Crystals of space group Cmmm: Young's modulus, longitudinal speed of sound and Poisson's ratio

The table below lists the Young's modulus, longitudinal speed of sound and Poisson's ratio of 15 crystals of space group Cmmm, calculated with PBEsol in VASP.

| crystal | Young's modulus (GPa) | longitudinal speed of sound (km/s) | Poisson's ratio |
|---|---|---|---|
| MgCoF4 | 113.60 | 6.497 | 0.327 |
| SnPb3Se4 | 76.35 | 3.467 | 0.266 |
| NbAl | 193.11 | 6.473 | 0.292 |
| Mg3ZnS2O2 | 155.14 | 7.141 | 0.234 |
| NbCo2Mo | 220.15 | 6.065 | 0.355 |
| YSc2AlN4 | 330.61 | 8.915 | 0.231 |
| NbAl6Mo | 235.10 | 7.496 | 0.220 |
| TiMo | 127.33 | 5.687 | 0.388 |
| HgPt3O6 | 189.24 | 5.016 | 0.355 |
| Hf3MoN4 | 435.65 | 6.379 | 0.253 |
| Al3Sn | 29.98 | 4.273 | 0.423 |
| TiRu2 | 203.52 | 5.924 | 0.362 |
| ScTaO4 | 247.00 | 6.976 | 0.297 |
| HfTiW2O8 | 282.50 | 6.760 | 0.321 |
| AlW | 222.41 | 5.263 | 0.323 |

Among the entries, YSc2AlN4 has the highest longitudinal speed of sound, at 8.915 km/s, and SnPb3Se4 has the lowest longitudinal speed of sound, at 3.467 km/s. As a rule, though not without exceptions, a higher longitudinal speed of sound is accompanied by a lower Poisson's ratio. Against this tendency, NbCo2Mo has a higher longitudinal speed of sound than SnPb3Se4 (6.065 km/s and 3.467 km/s) but a higher Poisson's ratio (0.355 and 0.266).